Table of ionisation energy and band gap for films with (110) faces

For 13 films with (110) faces we computed the ionisation energy and band gap with PBE in GPAW, and the results are collected in the table. We did not relax the structures with the same method. They had been relaxed with LDA before these calculations.

| crystal | crystal structure | film | ionisation energy (eV) | band gap (eV) |
|---|---|---|---|---|
| GaPO4(110) | C222_1 | 9.7 Å | 7.9 | 4.09 |
| SiO2(110) | rutile | 8.8 Å | 7.7 | 3.65 |
| CaF2(110) | fluorite | 20.7 Å | 6.6 | 5.73 |
| ZrSnS4(110) | Imma | 10.2 Å | 6.2 | 1.21 |
| CsTl2Cl3(110) | – | 8 Å, Tl at the surface | 6.0 | 2.34 |
| CsRb2Cl3(110) | – | 8 Å, Rb at the surface | 5.6 | 4.30 |
| CsCl(110) | CsCl type | 14.0 Å | 5.4 | 4.56 |
| InP(110) | – | 12 Å, P at the surface | 5.2 | 1.19 |
| In3AsP2(110) | – | 12 Å, As at the surface | 4.9 | 1.06 |
| ZnSnSb2(110) | I-42d | 4.4 Å | 4.7 | 0.48 |
| In4Se3(110) | Pnnm | 9.3 Å | 4.5 | 0.21 |
| Sn(110) | diamond | 11.8 Å, H-capped | 4.4 | 0.47 |
| ScAlN2(110) | P4/mmm | 12.8 Å | 3.5 | 1.22 |

GaPO4(110) has the highest ionisation energy in the table, at 7.9 eV, and ScAlN2(110) has the lowest ionisation energy, at 3.5 eV. If you compare two crystals from the table, the one with the larger band gap usually also has the higher ionisation energy. Compare CsCl(110) with SiO2(110). Although CsCl(110) has a larger band gap (4.56 eV versus 3.65 eV), its ionisation energy is lower (5.4 eV versus 7.7 eV).